Calculated heat capacity at 300 K, lattice parameter a and longitudinal speed of sound of crystals of the Cu3Au type

The following table covers 17 crystals of the Cu3Au type. The heat capacity at 300 K, lattice parameter a and longitudinal speed of sound given there were calculated in UPET with PET-OMAD-S. The mean atomic mass in the table is not a result of the calculations. It follows directly from the formula.

| crystal | isobaric heat capacity at 300 K (J/(K·mol of atoms)) | a (Å) | mean atomic mass (u) | longitudinal speed of sound (km/s) |
|---|---|---|---|---|
| LuIn3 | 25.12 | 4.5290 | 129.86 | 3.09 |
| Au3Pt | 25.24 | 4.0307 | 196.50 | 3.36 |
| InAg3 | 25.12 | 4.1412 | 109.61 | 3.45 |
| Ag3Sn | 25.50 | 4.1730 | 110.58 | 3.72 |
| Ag3Pt | 25.14 | 4.0054 | 129.67 | 3.88 |
| Pt3Sn | 24.96 | 4.0035 | 175.99 | 3.97 |
| AuPd3 | 24.52 | 3.9255 | 129.06 | 4.00 |
| YPt3 | 24.63 | 4.0600 | 168.54 | 4.10 |
| CuPt3 | 24.47 | 3.8398 | 162.20 | 4.19 |
| Al3In | 23.83 | 4.2076 | 48.94 | 4.48 |
| Pd3Sn | 24.75 | 3.9721 | 109.49 | 4.68 |
| HfIr3 | 24.39 | 3.9215 | 188.79 | 4.78 |
| AlCu3 | 24.54 | 3.6298 | 54.41 | 5.21 |
| VZn3 | 23.70 | 3.7594 | 61.77 | 5.38 |
| Ni3Sn | 23.86 | 3.6766 | 73.70 | 5.38 |
| PtRu3 | 24.01 | 3.7988 | 124.57 | 6.19 |
| IrRu3 | 23.90 | 3.7817 | 123.86 | 6.50 |

The heat capacity at 300 K is highest for Ag3Sn and lowest for VZn3, at 25.50 J/(K·mol of atoms) and 23.70 J/(K·mol of atoms). Crystals with a higher heat capacity at 300 K tend, on the whole, to have a lower longitudinal speed of sound.

For Ag3Sn and LuIn3 the tendency is reversed. The heat capacity at 300 K is 25.50 J/(K·mol of atoms) for Ag3Sn and 25.12 J/(K·mol of atoms) for LuIn3, while the longitudinal speed of sound is 3.72 km/s and 3.09 km/s, so that the longitudinal speed of sound of Ag3Sn is higher despite its higher heat capacity at 300 K. A further exception concerns Pd3Sn and AuPd3: Pd3Sn has the higher heat capacity at 300 K of the two (24.75 J/(K·mol of atoms) against 24.52 J/(K·mol of atoms)), yet its longitudinal speed of sound is higher than that of AuPd3 (4.68 km/s against 4.00 km/s). In the series Ni3Sn 23.86 J/(K·mol of atoms), Pd3Sn 24.75 J/(K·mol of atoms), Pt3Sn 24.96 J/(K·mol of atoms), where only one element changes down a group of the periodic table, the heat capacity at 300 K rises at each step. Taking separately the 3 crystals that contain silver, I find a mean heat capacity at 300 K of 25.25 J/(K·mol of atoms), compared with 24.42 J/(K·mol of atoms) for the other crystals. Although the heat capacity at 300 K of Al3In and that of IrRu3 are almost equal, at 23.83 J/(K·mol of atoms) and 23.90 J/(K·mol of atoms), their longitudinal speed of sound differs clearly: 4.48 km/s against 6.50 km/s.